The following table gives the effective hole mass and band gap of 12 crystals of space group C2. Every value in it was calculated with PBEsol in VASP 6.6.1.

| crystal | hole mass (mₑ) | band gap (eV) |
|---|---|---|
| Mg2Ag4SiGeTe8 | 0.16 | 0.4 |
| Zn2Ga3InTe8 | 0.19 | 1.0 |
| Sc4Te3Se3 | 0.37 | 0.7 |
| ZnHgPbS3 | 0.42 | 0.4 |
| MgGa2Se2S2 | 0.53 | 2.2 |
| Al2Cu2SeS3 | 0.54 | 1.5 |
| Al2B3N5 | 0.64 | 3.2 |
| Li4SiCS6 | 0.96 | 1.1 |
| Li6HS2I | 1.14 | 2.9 |
| Hf2Se3S | 1.96 | 1.6 |
| Y4N3F3 | 2.31 | 1.6 |
| Sc2GaInSi4O14 | 2.32 | 3.9 |

If I compare two crystals from the table, the one with the larger band gap more often than not has the larger effective hole mass. Not every pair fits. For Al2B3N5 and Y4N3F3 the band gap is 3.2 eV and 1.6 eV, the effective hole mass 0.64 mₑ and 2.31 mₑ, so Al2B3N5 has the smaller effective hole mass in spite of its larger band gap.